**Results for the gap between filled and empty levels, outward shift of the neighbours and maximum shift of a host atom of point defects in crystals that contain indium**

Calculations with PBE in GPAW 26.7.0 gave the gap between filled and empty levels, outward shift of the neighbours and maximum shift of a host atom for 6 point defects in crystals that contain indium, which are tabulated below.

\begin{tabular}{lrrrrr}
\hline
crystal & crystal structure & defect & gap between filled and empty levels (eV) & mean outward shift of neighbours (Å) & max. shift of a host atom (Å) \\
\hline
Ga3InSb2As2 & Amm2 & Sb-on-As antisite, cell of 32 atoms & 0.02 & 0.126 & 0.13 \\
AlGaInAs3 & Imm2 & In-on-Ga antisite, cell of 30 atoms & 0.36 & 0.130 & 0.14 \\
AlIn3As4 & Pmm2 & Al-on-In antisite (site 1 of 2), cell of 32 atoms & 0.02 & -0.144 & 0.15 \\
AlInCu2O4 & P2/m & In-on-Al antisite, −0.8\% biaxial strain in the (001) plane, cell of 32 atoms & 0.86 & 0.199 & 0.22 \\
Ga5InAs6 & Cm & As vacancy (site 4 of 6), cell of 23 atoms & 0.00 & -0.060 & 0.51 \\
GaInTe2 & – & In vacancy (site 2 of 2), sheet, cell of 35 atoms & 0.00 & 0.121 & 0.87 \\
\hline
\end{tabular}

Across the table, the outward shift of the neighbours and the gap between filled and empty levels mostly increased together. The comparison of the In vacancy in GaInTe2 with the Al-on-In antisite in AlIn3As4 ran counter to this: an outward shift of the neighbours of 0.121 Å against -0.144 Å came with a gap between filled and empty levels of 0.00 eV against 0.02 eV, so the gap between filled and empty levels of the In vacancy in GaInTe2 was smaller. A mean gap between filled and empty levels of 0.41 eV was found for the 3 crystals that contain aluminium, and one of 0.01 eV for the rest.